For 13 crystals that contain nickel, the table gives density and volume per atom. The values come from PET-MAD-S 1.6 calculations that I run in UPET 0.3.1. I include the mean atomic mass for comparison, but it comes straight from the formula, not from the calculations.

| crystal | structure | mean atomic mass (u) | density (g/cm³) | volume per atom (Å³) |
|---|---|---|---|---|
| TiGaNi | P-62m | 59 | 7.158 | 13.63 |
| AlGaNi2 | Heusler | 54 | 7.531 | 11.80 |
| In6Ni3Ag | P3m1 | 97 | 8.689 | 18.59 |
| Al4NiPt3 | R3 | 94 | 11.155 | 13.99 |
| NiCu4 | C2/m | 63 | 9.274 | 11.20 |
| Ni3O4 | Fd-3m | 34 | 6.171 | 9.23 |
| CaNi2As2 | I4/mmm | 61 | 6.245 | 16.34 |
| NiPtSiGe | P2_1/m | 89 | 10.327 | 14.25 |
| Nb8Ni2SiSn | P422 | 84 | 8.245 | 16.91 |
| NiCuAgSn | F-43m | 87 | 9.688 | 14.95 |
| ZnNiSn8 | C222 | 107 | 7.382 | 24.15 |
| Co2NiPdGe4 | Pm | 72 | 8.636 | 13.78 |
| In5Ni2AuPd2 | Pm | 110 | 9.850 | 18.57 |

The mean atomic mass and the volume per atom mostly go together. A higher mean atomic mass usually comes with a larger volume per atom. Compare Al4NiPt3 with CaNi2As2. The mean atomic mass is 94 u for Al4NiPt3 and 61 u for CaNi2As2. The volume per atom is 13.99 Å³ and 16.34 Å³. So Al4NiPt3 has the higher mean atomic mass and yet the smaller volume per atom. ZnNiSn8 has the largest volume per atom in the table, 24.15 Å³, and Ni3O4 the smallest, 9.23 Å³.